The table covers 10 chromium vacancies. Their outward shift of the neighbours and maximum shift of a host atom were obtained from calculations with SevenNet-l3i5 in SevenNet.

| crystal | crystal structure | defect | mean outward shift of neighbours (Å) | max. shift of a host atom (Å) |
|---|---|---|---|---|
| Cr2CoO4 | spinel | Cr vacancy, cell of 27 atoms | 0.2 | 0.263 |
| Cr2Se3 | R-3 | Cr vacancy (site 1 of 3), cell of 29 atoms | 0.0 | 0.121 |
| ZrCr2 | cubic Laves | Cr vacancy, cell of 23 atoms | 0.0 | 0.056 |
| ZrHfCrN3 | P3m1 | Cr vacancy, cell of 23 atoms | 0.1 | 0.131 |
| CrO2 | P4_2/mnm | Cr vacancy, cell of 23 atoms | 0.1 | 0.211 |
| Cr3AlCl4O4 | – | Cr vacancy (6-fold site), sheet, cell of 23 atoms | 0.1 | 0.237 |
| TiCrC2 | R-3m | Cr vacancy, cell of 27 atoms | 0.1 | 0.209 |
| Cr3MoB4 | Amm2 | Cr vacancy (site 2 of 2), cell of 23 atoms | 0.0 | 0.035 |
| Cr2CuS4 | spinel | Cr vacancy, cell of 27 atoms | 0.1 | 0.124 |
| Cr2FeS4 | spinel | Cr vacancy, cell of 27 atoms | 0.1 | 0.133 |

The Cr vacancy in Cr2CoO4 marks the upper end of the maximum shift of a host atom range with 0.263 Å, and the Cr vacancy in Cr3MoB4 the lower end with 0.035 Å. The outward shift of the neighbours follows the maximum shift of a host atom in most cases: a larger maximum shift of a host atom, a larger outward shift of the neighbours.